**Crystals of space group P3m1 that contain tin compared by formation energy, density and volume per atom**

This table covers 17 crystals of space group P3m1 that contain tin. Their formation energy, density and volume per atom were calculated in CP2K at the PBEsol level. The mean atomic mass is not a calculated result but follows from the formula.

```
crystal,formation energy (eV/atom),density (g/cm³),mean atomic mass (u),volume per atom (Å³)
Ge3Sn2Pb7,0.306,7.2,158.8,36.8
AuPdSnBi,-0.232,11.3,157.8,23.1
AgAuSn2,-0.090,9.6,135.6,23.3
CuAuSn2,-0.100,9.8,124.5,21.2
NiAuSn2,-0.173,10.2,123.3,20.1
SnPbSbN,0.178,7.9,115.4,24.2
HfSiSnC,0.679,7.4,84.3,18.9
BaGaSnH,-0.547,5.7,81.7,23.9
SiGe3Sn2,0.128,4.9,80.6,27.1
SiGe2Sn,0.123,4.7,73.0,25.9
Si6GeSn5,0.173,4.3,69.6,26.8
SrSnCO,-0.712,5.1,58.6,19.2
Si5Ge6Sn,0.081,4.2,57.9,23.1
SnGeSiC,0.507,5.0,57.9,19.1
ZnSnN2,0.102,6.3,53.0,14.0
Si3Sn,0.178,3.5,50.7,23.8
Si3SnO8,-2.170,2.3,27.6,19.8
```

As the density rises, the mean atomic mass mostly rises too, though not in every case. Compare ZnSnN2 and SiGe2Sn: ZnSnN2 has the higher density, 6.3 g/cm³ against 4.7 g/cm³, yet its mean atomic mass of 53.0 u is lower than the 73.0 u found for SiGe2Sn. SiGe2Sn is the less dense of the two even though its atoms are heavier. The reason is that they take up more room, 25.9 Å³ per atom against 14.0 Å³ for ZnSnN2. Another exception is NiAuSn2. Compared with Ge3Sn2Pb7, it has a higher density, 10.2 g/cm³ against 7.2 g/cm³, yet a mean atomic mass that is lower, 123.3 u against 158.8 u. The volume per atom of Ge3Sn2Pb7, 36.8 Å³, exceeds that of NiAuSn2, 20.1 Å³. This is why Ge3Sn2Pb7 is the less dense crystal, even with heavier atoms. For the 4 crystals that contain gold, the mean density is 10.2 g/cm³, compared with 5.3 g/cm³ for all other entries.